# Computed ionisation energy and minimum direct gap of films that contain oxygen

For 14 films that contain oxygen, I calculated the ionisation energy and minimum direct gap with HSE06@PBE in GPAW, and the results are in the table below. Relaxation of the structures was done earlier, with PBEsol.

<table>
<tr><th>crystal</th><th>crystal structure</th><th>film</th><th>ionisation energy (eV)</th><th>minimum direct gap (eV)</th></tr>
<tr><td>MgSnO2(010)</td><td>P2_1/m</td><td>5.3 Å</td><td>5.184</td><td>2.392</td></tr>
<tr><td>SnSO(001)</td><td>P2_13</td><td>11.5 Å</td><td>7.001</td><td>2.051</td></tr>
<tr><td>SrO(001)</td><td>rock salt</td><td>10.3 Å</td><td>4.822</td><td>3.792</td></tr>
<tr><td>MgPbO2(100)</td><td>P4/nmm</td><td>8.0 Å</td><td>5.673</td><td>2.812</td></tr>
<tr><td>ZrHfO4(110)</td><td>I4_1/a</td><td>3.6 Å</td><td>7.262</td><td>5.649</td></tr>
<tr><td>Mg2CdO3(010)</td><td>Immm</td><td>8.9 Å</td><td>6.155</td><td>3.361</td></tr>
<tr><td>MgO(11-20)</td><td>wurtzite</td><td>6.6 Å</td><td>6.994</td><td>4.669</td></tr>
<tr><td>Al2O3(11-20)</td><td>R-3</td><td>9.6 Å</td><td>8.652</td><td>5.459</td></tr>
<tr><td>La2O3(10-11)</td><td>P-3m1</td><td>8.9 Å</td><td>3.442</td><td>2.510</td></tr>
<tr><td>CdGeSnO4(010)</td><td>–</td><td>10 Å, Ge at the surface</td><td>6.752</td><td>3.104</td></tr>
<tr><td>HfO2(001)</td><td>I4_1/amd</td><td>10.5 Å</td><td>7.133</td><td>5.645</td></tr>
<tr><td>AlGaO3(0001)</td><td>R-3</td><td>8.8 Å</td><td>7.955</td><td>5.520</td></tr>
<tr><td>Bi2SeO2(101)</td><td>I4/mmm</td><td>11.1 Å</td><td>5.102</td><td>2.199</td></tr>
<tr><td>NbGaO4(100)</td><td>I-4m2</td><td>7.6 Å</td><td>8.409</td><td>5.116</td></tr>
</table>

Broadly speaking, a crystal with a larger minimum direct gap also has a higher ionisation energy, but the pattern is not strict. SrO(001) and SnSO(001) go the other way. The minimum direct gap is 3.792 eV for SrO(001) and 2.051 eV for SnSO(001), so larger for SrO(001), but the ionisation energy of SrO(001) is lower, 4.822 eV against 7.001 eV.

Of all the crystals here, ZrHfO4(110) has the largest minimum direct gap (5.649 eV) and SnSO(001) the smallest (2.051 eV). Averaged over the 3 crystals that contain tin, the minimum direct gap comes to 2.516 eV. For the rest it is 4.248 eV.